**Exercise: effective electron mass and formation energy of crystals of four elements**

The table lists 11 crystals of four elements together with their effective electron mass and formation energy. All values were calculated with vdW-DF-cx in SIESTA 5.4.2.

| crystal | structure | electron mass (mₑ) | formation energy (eV/atom) |
|---|---|---|---|
| LiTaCu2Se4 | P-42m | 0.97 | -0.5762 |
| LiTaCu2Te4 | P-42m | 0.86 | -0.2413 |
| K4ZnHgCl8 | Pm | 0.82 | -1.8096 |
| Al2CuAgO4 | P-6m2 | 0.64 | -2.1285 |
| KAl2TlCl8 | Cmmm | 0.59 | -1.8252 |
| BaSrHf2O6 | Cmmm | 0.47 | -3.6773 |
| HfTi3N4Cl4 | Cmm2 | 0.42 | -1.9962 |
| Hf2TiSi3C6 | P31m | 0.33 | -0.1126 |
| Be3CdTe2S2 | R3m | 0.27 | -0.5185 |
| MgAl2GeN4 | I-4 | 0.26 | -1.2139 |
| Mg2Cd3Te4Se | R3m | 0.11 | -0.5462 |

The effective electron mass ranges from 0.11 mₑ for Mg2Cd3Te4Se to 0.97 mₑ for LiTaCu2Se4. So LiTaCu2Se4 has the largest value, and Mg2Cd3Te4Se has the smallest. We look for a trend between the effective electron mass and the formation energy. This table shows none. Of the crystals in the table, 3 contain copper. Their average effective electron mass is 0.82 mₑ. For the remaining crystals the average is 0.41 mₑ. We should keep one limit in mind. The calculations say nothing about whether each crystal can be made. Some are purely theoretical.